Overview of the minimum optical phonon frequency and band gap of crystals of space group R-3m

I computed the minimum optical phonon frequency and band gap of 17 crystals of space group R-3m at the PBEsol level with VASP 6.6.1, and the table below summarizes the values.

```
crystal,min. optical phonon at Γ (cm⁻¹),band gap (eV)
K2ZnC2O6,63,2.88
KLaSe2,93,2.17
PtGeF6,-49,1.65
Na2Li2SeO,-245,1.26
LiCoO2,247,0.97
In2BrCl,43,0.89
LiCrO2,230,0.86
SrP2C,98,0.79
CaP2C,134,0.70
Pb5SeS4,33,0.18
HgPbTe2,52,0.00
In3AgO2,-81,0.00
GeSb2Se4,41,0.00
AuPd,85,0.00
SrSi2,128,0.00
LiVO2,279,0.00
SrSn2As2,64,0.00
```

K2ZnC2O6 and SrSn2As2 have nearly the same minimum optical phonon frequency (63 cm⁻¹ and 64 cm⁻¹), but clearly different band gaps (2.88 eV and 0.00 eV). The minimum optical phonon frequency and the band gap do not appear to be related in any clear way here. The mean band gap is 1.46 eV among the 3 crystals that contain carbon and 0.57 eV among the others. Where the table shows a negative phonon frequency, the mode is imaginary. The structure in question is therefore not stable in the form I computed.